## Table of volume per atom and density for crystals of space group P4/nmm

The values below are volume per atom and density of 11 crystals of space group P4/nmm, computed with LAK as implemented in VASP.

| crystal | volume per atom (Å³) | density (g/cm³) |
|---|---|---|
| KMnBi | 33.0 | 5.083 |
| KMgBi | 34.5 | 4.364 |
| LaIO | 28.2 | 5.541 |
| Pb2SeS | 29.7 | 7.334 |
| CsMnBi | 38.8 | 5.657 |
| TaPtGe | 17.7 | 14.009 |
| RbMnBi | 35.7 | 5.418 |
| HfCd | 22.7 | 10.626 |
| WO3 | 14.2 | 6.761 |
| MgPbO2 | 19.0 | 5.772 |
| SrSbP | 30.1 | 4.426 |

Most crystals with a higher density show a smaller volume per atom, although the pattern is not strict. Against this tendency, CsMnBi combines a higher density than SrSbP (5.657 g/cm³ against 4.426 g/cm³) with a volume per atom that is larger (38.8 Å³ against 30.1 Å³). CsMnBi has heavier atoms on average than SrSbP, with 132 u against 80 u. That is why it is denser despite its larger volume per atom, since density is mean atomic mass over volume per atom. Of all entries, TaPtGe has the highest density, 14.009 g/cm³, and KMgBi the lowest, 4.364 g/cm³.